# Computed lattice parameter b and density of states near the Fermi level for crystals of space group Pm that contain germanium

We calculated the lattice parameter b and density of states near the Fermi level of 18 crystals of space group Pm that contain germanium with PBE, using GPAW. The results are given in the table.

```
crystal	b (Å)	DOS within 0.2 eV of the Fermi level (states/eV per atom)
Ca2ZnGe3H2	4.16	0.03
Ge3Sn4C	4.15	0.22
Pd5PtSiGe2	3.54	0.22
Zr3HfSi2Ge2	3.87	0.23
PdPt3Ge4	3.71	0.27
Pd4SiGe3	3.54	0.28
NiPdSiGe	3.36	0.29
Ni3IrSi2Ge2	3.44	0.29
NiPt3Si2Ge2	3.61	0.30
CoPd3Si3Ge	3.39	0.30
CoNiPd2Ge4	3.45	0.33
Ni3PtSiGe3	3.52	0.34
Ni3PtGe4	3.56	0.35
Zr2Ti2Si3Ge	3.71	0.36
Ni2PdSi4Ge	3.58	0.37
Pt5IrSiGe2	3.73	0.43
Zr3TaSi2Ge2	3.85	0.43
ZrRu3Si2Ge2	3.94	0.47
```

The density of states near the Fermi level ranges from 0.03 states/eV per atom for Ca2ZnGe3H2 to 0.47 states/eV per atom for ZrRu3Si2Ge2. In this set, the lattice parameter b does not follow the density of states near the Fermi level in any clear way. For the 13 crystals that contain silicon, the mean density of states near the Fermi level is 0.33 states/eV per atom, against 0.24 states/eV per atom for the rest.

Whether every crystal here can be made is not shown by calculations of this kind. Some of them exist only on paper.